For each of 7 sheets that contain tellurium, the table gives the ionisation energy, electron affinity and band gap as calculated with r2SCAN+D3(BJ) in GPAW. Before these calculations, I relaxed the crystal structures with PBE+D3(BJ).

\begin{tabular}{lrrrr}
\hline
crystal & form & ionisation energy (eV) & electron affinity (eV) & band gap (eV) \\
\hline
InTe & single layer & 5.72 & 3.8 & 2.0 \\
InCuTe2 & 2 layers & 4.64 & 3.9 & 0.8 \\
Bi3SbTe6 & single layer & 5.39 & 4.2 & 1.2 \\
Bi2Te3 & parallel, Te over a deeper Te & 5.08 & 4.3 & 0.8 \\
Bi2Te2Se & 2 layers & 5.22 & 4.5 & 0.7 \\
BiSbTeSe2 & turned 180°, Se over Sb & 5.43 & 4.6 & 0.8 \\
Bi2TeSe2 & single layer & 6.14 & 4.6 & 1.5 \\
\hline
\end{tabular}

Where the ionisation energy is higher, the band gap is mostly larger too. The tendency does not hold for Bi2Te2Se and InCuTe2. With 5.22 eV against 4.64 eV, Bi2Te2Se has the higher ionisation energy, but its band gap, 0.7 eV, is smaller than that of InCuTe2, 0.8 eV.